**Volume per atom, maximum zone-centre phonon frequency without LO shift, density and minimum optical phonon frequency of crystals with the half-Heusler structure that contain platinum**

For 6 crystals with the half-Heusler structure that contain platinum, the volume per atom, maximum zone-centre phonon frequency without LO shift, density and minimum optical phonon frequency were calculated with r2SCAN, using GPAW 26.7.0. The results are gathered in the table below.

```
crystal,volume per atom (Å³),"max. phonon at Γ, no LO shift (cm⁻¹)",density (g/cm³),min. optical phonon at Γ (cm⁻¹)
InCuPt,17.64,211.6,11.72,111
YPtBi,25.09,162.0,10.88,112
NiCuPt,14.70,255.3,11.95,134
MnPtSb,20.01,176.5,10.28,159
HfPtSi,18.69,259.8,11.90,182
LiPtSi,15.47,431.7,8.23,252
```

Of all the crystals listed, YPtBi has the largest volume per atom, at 25.09 Å³. The smallest volume per atom belongs to NiCuPt, at 14.70 Å³. There is a tendency in the table for the maximum zone-centre phonon frequency without LO shift to be lower where the volume per atom is larger. We should not read too much into this tendency. For HfPtSi the volume per atom is 18.69 Å³ and for InCuPt it is 17.64 Å³, so HfPtSi has the larger volume per atom. Its maximum zone-centre phonon frequency without LO shift, however, is higher, at 259.8 cm⁻¹ against 211.6 cm⁻¹.